The density and mean nearest-neighbour distance of the 13 crystals of three elements in the following table are calculated values, obtained with PBEsol as implemented in VASP 6.6.1. The column of mean atomic masses is taken from the formulas and does not come from the calculations.

```
crystal,structure,density (g/cm³),mean nearest-neighbour distance (Å),mean atomic mass (u)
Mg2SiO4,Imma,3.456,1.787,20
ZnCoS2,Cm,4.471,2.220,47
MgBeSe2,P-4m2,3.743,2.340,48
HfTi7S8,P-6m2,5.457,2.455,48
La4NiO8,Cmmm,7.084,2.086,57
MgZnCu6,P4/mmm,7.933,2.557,59
RbNaBr2,P4/mmm,3.243,3.248,67
Zn4Ni3Ag,Cmmm,9.128,2.510,68
GaIn2As3,P-3m1,6.814,2.742,87
VCu3Te4,P-43m,6.386,2.536,94
InAlSb2,P4/mmm,6.291,2.932,96
LiAuSn,P6_3/mmc,9.437,2.799,108
BaCdSn2,Amm2,6.112,3.097,122
```

Of all the crystals in the table, RbNaBr2 shows the largest mean nearest-neighbour distance (3.248 Å) and Mg2SiO4 the smallest (1.787 Å). In general, a higher mean atomic mass goes along with a larger mean nearest-neighbour distance in this set. VCu3Te4 and RbNaBr2 go against this: VCu3Te4 has the higher mean atomic mass of the two (94 u against 67 u), yet its mean nearest-neighbour distance is smaller (2.536 Å against 3.248 Å). Another case of this kind is found in Zn4Ni3Ag and MgZnCu6. At 68 u, the mean atomic mass of Zn4Ni3Ag is higher than the 59 u of MgZnCu6, but the mean nearest-neighbour distance of Zn4Ni3Ag, 2.510 Å, is smaller than the 2.557 Å of MgZnCu6. RbNaBr2 and Zn4Ni3Ag nearly match in mean atomic mass, at 67 u and 68 u, but not in mean nearest-neighbour distance, where they give 3.248 Å and 2.510 Å.